For 13 silicon-doped crystals I have computed the substitution energy, distance to the site's neighbours and change in volume per atom with PET-MAD-S 1.6, using UPET. The results are collected in the table below.

<table>
<tr><th>crystal</th><th>crystal structure</th><th>defect</th><th>substitution energy (eV)</th><th>mean distance to neighbours (Å)</th><th>change in volume (%)</th></tr>
<tr><td>AlInB2P4</td><td>R3m</td><td>Si-doped, cell of 32 atoms</td><td>−0.5</td><td>2.296</td><td>2.878</td></tr>
<tr><td>Cu3AsSe4</td><td>I-42m</td><td>Si-doped, cell of 32 atoms</td><td>−1.4</td><td>2.312</td><td>−1.155</td></tr>
<tr><td>Ti8C5</td><td>R-3m</td><td>Si-doped, cell of 26 atoms</td><td>4.0</td><td>2.326</td><td>3.553</td></tr>
<tr><td>Zn2PBr</td><td>P3m1</td><td>Si-doped, cell of 36 atoms</td><td>2.1</td><td>2.332</td><td>0.810</td></tr>
<tr><td>Hf2Ti4C3N3</td><td>Cm</td><td>Si-doped, cell of 24 atoms</td><td>3.4</td><td>2.336</td><td>4.387</td></tr>
<tr><td>PdIrGe</td><td>P4/nmm</td><td>Si-doped, cell of 24 atoms</td><td>−0.9</td><td>2.373</td><td>−0.572</td></tr>
<tr><td>Mg2AsCl</td><td>P3m1</td><td>Si-doped, −1.2% biaxial strain in the (0001) plane, cell of 36 atoms</td><td>2.7</td><td>2.567</td><td>0.624</td></tr>
<tr><td>Hf2Al3Cu</td><td>R-3m</td><td>Si-doped, cell of 24 atoms</td><td>0.0</td><td>2.593</td><td>−0.887</td></tr>
<tr><td>Zr5TaGe4</td><td>P4/m</td><td>Si-doped, cell of 30 atoms</td><td>−0.2</td><td>2.759</td><td>−0.326</td></tr>
<tr><td>V2GaC</td><td>P6_3/mmc</td><td>Si-doped, cell of 32 atoms</td><td>0.1</td><td>2.777</td><td>−0.662</td></tr>
<tr><td>Al9CuAg2</td><td>P4/mmm</td><td>Si-doped, cell of 48 atoms</td><td>0.7</td><td>2.821</td><td>−0.244</td></tr>
<tr><td>TiTaAlC</td><td>P-3m1</td><td>Si-doped, cell of 32 atoms</td><td>−0.1</td><td>2.934</td><td>−0.969</td></tr>
<tr><td>Au5Sb</td><td>R32</td><td>Si-doped, cell of 24 atoms</td><td>0.1</td><td>2.939</td><td>−0.258</td></tr>
</table>

No crystal in the table exceeds Si-doped Ti8C5 in substitution energy (4.0 eV), and none falls below Si-doped Cu3AsSe4 (−1.4 eV). On the whole, crystals with a higher substitution energy also have a larger change in volume per atom, although the rule is not without exceptions. I note an exception in Si-doped V2GaC and Si-doped AlInB2P4. Although Si-doped V2GaC has a higher substitution energy (0.1 eV) than Si-doped AlInB2P4 (−0.5 eV), its change in volume per atom of −0.662 % is smaller than the 2.878 % found for Si-doped AlInB2P4. I have separated the 3 crystals that contain titanium from the rest. Their mean substitution energy is 2.4 eV, against 0.3 eV for the others.

For the defect energies, I take the pure elements as the source and sink of atoms and consider only neutral defects.